## Calculated density and volume per atom of crystals of two elements

Calculations with PBE in the unnamed plane-wave code gave the density and volume per atom of 6 crystals of two elements, which are collected in the table below. The mean atomic mass did not come from the calculations. It was obtained directly from the formula of each crystal.

| crystal | structure | density (g/cm³) | mean atomic mass (u) | volume per atom (Å³) |
|---|---|---|---|---|
| LaPb2 | I4/mmm | 9.5 | 184 | 32.1 |
| PbSe | P6_3mc | 7.6 | 143 | 31.2 |
| RbPd | WC type | 5.8 | 96 | 27.5 |
| NaZr3 | Cu3Au type | 5.3 | 74 | 23.3 |
| KAl3 | Cu3Au type | 2.2 | 30 | 23.1 |
| Mg2C | Fmmm | 2.2 | 20 | 15.0 |

Without exception, ranking the crystals by mean atomic mass gave the same sequence as ranking them by volume per atom. The volume per atom ranged from 15.0 Å³ for Mg2C to 32.1 Å³ for LaPb2.